Using the unnamed code at the r2SCAN level, I obtained the distance to the site's neighbours and density of states near the Fermi level for 12 point defects in crystals that contain ruthenium, as tabulated below.

| crystal | crystal structure | defect | mean distance to neighbours (Å) | DOS within 0.4 eV of the Fermi level (states/eV per atom) |
|---|---|---|---|---|
| RuSi | CsCl type | Cu-doped, cell of 32 atoms | 2.5052 | 0.21 |
| Sr2RuSnO6 | I4/m | Al-doped, cell of 40 atoms | 1.9597 | 0.21 |
| Rh2Ru5 | C2/m | Ir-doped, cell of 35 atoms | 2.6882 | 1.02 |
| CaRuPb2O6 | R-3 | In-doped, cell of 30 atoms | 2.2368 | 0.16 |
| RuMo | WC type | W-doped, cell of 36 atoms | 2.7398 | 0.89 |
| RuO2 | rutile | 12.5% Zr | 2.0748 | 0.59 |
| BaRuO3 | P6_3/mmc | Cl-doped, cell of 30 atoms | 2.3936 | 0.67 |
| PtRu5 | P-6m2 | Cu-doped, +1.5% biaxial strain in the (0001) plane, cell of 24 atoms | 2.7043 | 1.02 |
| TiRu | CsCl type | Fe-doped, cell of 32 atoms | 2.6260 | 0.26 |
| Pt3Ru5 | Pmm2 | 16.7% Au | 2.7696 | 1.07 |
| Ru3Mo | P6_3/mmc | 25% V | 2.6835 | 0.99 |
| TiRuO4 | Cmmm | In-doped, cell of 24 atoms | 2.1262 | 0.25 |

- I find the highest density of states near the Fermi level for Pt3Ru5 with 16.7% Au and the lowest for In-doped CaRuPb2O6, at 1.07 states/eV per atom and 0.16 states/eV per atom respectively.
- Crystals with a higher density of states near the Fermi level tend to have a larger distance to the site's neighbours as well.
- An exception is found for RuO2 with 12.5% Zr and Cu-doped RuSi: the density of states near the Fermi level of RuO2 with 12.5% Zr is higher (0.59 states/eV per atom against 0.21 states/eV per atom), yet its distance to the site's neighbours is smaller (2.0748 Å against 2.5052 Å).
- The tendency fails as well for Ir-doped Rh2Ru5 against W-doped RuMo: the density of states near the Fermi level is higher for Ir-doped Rh2Ru5 (1.02 states/eV per atom vs. 0.89 states/eV per atom), but the distance to the site's neighbours of Ir-doped Rh2Ru5 is smaller (2.6882 Å vs. 2.7398 Å).
- The 5 crystals that contain oxygen have a mean density of states near the Fermi level of 0.38 states/eV per atom, against 0.78 states/eV per atom for the rest.